Crystals of space group R-3m that contain palladium: elastic constant C12 and elastic constant C13

This table contains elastic constant C12 and elastic constant C13 of 13 crystals of space group R-3m that contain palladium. The values come from EAM calculations run in LAMMPS 22 Jul 2025.

| crystal | C12 (GPa) | C13 (GPa) |
|---|---|---|
| Co2NiPd | 126 | 107 |
| Ni3Pd2 | 112 | 97 |
| PdPt3 | 234 | 218 |
| Co2Ni4Pd | 127 | 108 |
| Zr2FePd3 | 170 | 152 |
| Co4AgPd3 | 145 | 129 |
| CoPd6Pt | 132 | 99 |
| Pd5Pt3 | 217 | 199 |
| Ni4PdPt | 127 | 18 |
| Fe4Pd3 | 122 | 95 |
| CoNi3Pd4 | 128 | 113 |
| Fe2Pd3 | 135 | 109 |
| Co3NiPd4 | 141 | 125 |

The highest elastic constant C12 in the table belongs to PdPt3 (234 GPa), the lowest to Ni3Pd2 (112 GPa). Elastic constant C12 and elastic constant C13 tend to move together here. Crystals with a higher elastic constant C12 mostly show a higher elastic constant C13. Compared with Co2Ni4Pd, CoPd6Pt has a higher elastic constant C12 (132 GPa against 127 GPa) but a lower elastic constant C13 (99 GPa against 108 GPa), contrary to the tendency. The comparison of Ni4PdPt with Ni3Pd2 runs against the tendency too: elastic constant C12 is 127 GPa for Ni4PdPt and 112 GPa for Ni3Pd2, so Ni4PdPt has the higher elastic constant C12, but elastic constant C13 is 18 GPa for Ni4PdPt and 97 GPa for Ni3Pd2, which makes it lower for Ni4PdPt.